## On the transverse speed of sound, elastic constant C33 and formation energy of crystals of four elements

For 16 crystals of four elements, the transverse speed of sound, elastic constant C33 and formation energy were computed with SevenNet 0.13.0 using SevenNet-0. The values are collected in the table below.

```
crystal,structure,transverse speed of sound (km/s),C33 (GPa),formation energy (eV/atom)
LuYO2F2,R3m,2.97,188,-3.8872
NaLaZr2O6,P4/mmm,3.70,310,-3.1191
LaNbSi2O8,I-4m2,3.37,363,-2.7773
MgZrAl2O6,P4/mmm,4.84,352,-2.6601
Ca2AuBrO2,R-3m,2.01,119,-2.0844
Al2Tl2SO3,R-3m,2.03,95,-1.8321
Zn4SiSnO8,I-4,2.51,145,-1.7234
MgZnCd2O4,P3m1,2.15,160,-1.5055
Al3CoNiRh,P3m1,2.47,251,-0.7940
HfTa2Nb2C5,R3m,3.45,428,-0.6866
Al5Ni3CuIr,P4mm,1.94,187,-0.6492
TaWMoN3,P3m1,2.75,728,-0.5396
Co3IrSi3Ge,R3,2.58,285,-0.5123
CuSbSO,R3m,1.26,41,-0.5020
RbAuC2N2,R-3,0.94,25,-0.1707
Ta3NbCr2C6,P3,2.30,381,0.0263
```

- Broadly speaking, transverse speed of sound and elastic constant C33 move together: the crystals whose transverse speed of sound is higher mostly show a higher elastic constant C33.
- The tendency is not without exceptions. Thus LuYO2F2 has a higher transverse speed of sound than Ta3NbCr2C6 (2.97 km/s against 2.30 km/s), yet its elastic constant C33 is lower: 188 GPa compared with 381 GPa.
- No crystal in the table exceeds TaWMoN3 in elastic constant C33 (728 GPa), and none falls below RbAuC2N2 (25 GPa).
- Of the crystals listed, 3 contain tantalum. Their mean elastic constant C33 is 512 GPa, against 194 GPa for the remainder.